**Crystals that contain sulfur: shear modulus and mean nearest-neighbour distance**

For 16 crystals that contain sulfur, we calculate the shear modulus and mean nearest-neighbour distance with r2SCAN+D3(BJ), running the calculations in the unnamed plane-wave code, and collect the results in the table below. These calculations do not show whether all of these crystals can actually be made, and some of them exist only on paper.

| crystal | structure | shear modulus (GPa) | mean nearest-neighbour distance (Å) |
|---|---|---|---|
| Ga4Te3S | Cm | 17.33 | 2.490 |
| AsTeS2 | P1 | 4.64 | 2.305 |
| NbMo3S8 | Imm2 | 38.14 | 2.410 |
| NbS2 | P6_3/mmc | 24.92 | 2.472 |
| Mo4TeS7 | P3m1 | 39.98 | 2.431 |
| InAgS2 | I-42d | 13.92 | 2.489 |
| SnTeS | P4_2mc | 10.24 | 2.562 |
| Sb2Se2S | R-3m | 22.33 | 2.800 |
| CS2 | rutile | 2.07 | 1.551 |
| Ga4Te2SeS | Cm | 16.52 | 2.456 |
| WMoSe3S | P3m1 | 39.19 | 2.487 |
| ThS3 | P2_1/m | 18.56 | 2.468 |
| GaS | R3m | 22.83 | 2.326 |
| Sn2Te3S | Fmm2 | 9.63 | 2.613 |
| YBiS2O | P4/nmm | 32.27 | 2.457 |
| Ga2SeS | P-6m2 | 20.79 | 2.391 |

The highest shear modulus belongs to Mo4TeS7 (39.98 GPa) and the lowest to CS2 (2.07 GPa). In these crystals, the mean nearest-neighbour distance does not follow the shear modulus in any clear way.